This table gives calculated values of the net spin moment per atom and work function for 12 sheets that contain chromium. All values come from PBEsol calculations run in Quantum ESPRESSO.

```json
[
  {"crystal": "VCrF6", "net moment per atom (μB)": 0.625, "work function (eV)": 6.02},
  {"crystal": "VCrCl6", "net moment per atom (μB)": 0.625, "work function (eV)": 5.80},
  {"crystal": "Cr3Se4", "net moment per atom (μB)": 1.428, "work function (eV)": 5.12},
  {"crystal": "Cr2FeNiO8", "net moment per atom (μB)": 0.509, "work function (eV)": 7.04},
  {"crystal": "CrNiO4", "net moment per atom (μB)": 0.333, "work function (eV)": 7.13},
  {"crystal": "CrFeO4", "net moment per atom (μB)": 0.679, "work function (eV)": 6.97},
  {"crystal": "CrRuCl6", "net moment per atom (μB)": 0.500, "work function (eV)": 6.01},
  {"crystal": "CrSe2", "net moment per atom (μB)": 0.715, "work function (eV)": 5.39},
  {"crystal": "Cr3Te4", "net moment per atom (μB)": 1.433, "work function (eV)": 4.93},
  {"crystal": "VCrBr6", "net moment per atom (μB)": 0.625, "work function (eV)": 5.53},
  {"crystal": "VCrI6", "net moment per atom (μB)": 0.625, "work function (eV)": 5.23},
  {"crystal": "Cr3S4", "net moment per atom (μB)": 1.335, "work function (eV)": 5.31}
]
```

The work function ranges from 4.93 eV for Cr3Te4 to 7.13 eV for CrNiO4. If you compare the work function and the net spin moment per atom column, you will see that a larger work function mostly goes with a smaller net spin moment per atom. Not every pair fits. Take CrFeO4 (work function 6.97 eV, net spin moment per atom 0.679 μB) and VCrCl6 (work function 5.80 eV, net spin moment per atom 0.625 μB): CrFeO4 has the larger work function, yet its net spin moment per atom is larger. Comparing CrSe2 with VCrI6 gives another case of this kind. Of the two, CrSe2 has the larger work function (5.39 eV, compared with 5.23 eV), yet its net spin moment per atom (0.715 μB) is larger than that of VCrI6 (0.625 μB). CrSe2 (work function 5.39 eV, net spin moment per atom 0.715 μB) and Cr3S4 (work function 5.31 eV, net spin moment per atom 1.335 μB) show that two crystals with nearly equal work function can differ clearly in net spin moment per atom. If you split the table into the 3 crystals that contain oxygen and the rest, the mean work function is 7.05 eV for the first group and 5.48 eV for the second.